## Films with (10-10) faces and their work function and density of states near the Fermi level

We calculated the work function and density of states near the Fermi level of 6 films with (10-10) faces with rev-vdW-DF2, using CP2K, and the results are listed below. The crystal structures had been relaxed with r2SCAN before these calculations.

```
crystal         crystal structure    film  work function (eV)  DOS within 0.2 eV of the Fermi level (states/eV per atom)
Hf(10-10)                     hcp  10.9 Å                 4.1                                                        1.3
CoS(10-10)              NiAs type   8.6 Å                 5.3                                                        1.0
BaAu5(10-10)               P6/mmm   8.0 Å                 4.7                                                        0.7
ScAgGe(10-10)               P-62m  15.7 Å                 4.4                                                        0.4
HfN(10-10)              NiAs type  10.8 Å                 3.8                                                        0.4
Ta5NbN6(10-10)              P-62m   9.0 Å                 5.0                                                        0.4
```

We do not see any clear link between density of states near the Fermi level and work function for these crystals. CoS(10-10) comes out on top in work function, at 5.3 eV, while HfN(10-10) sits at the bottom with 3.8 eV.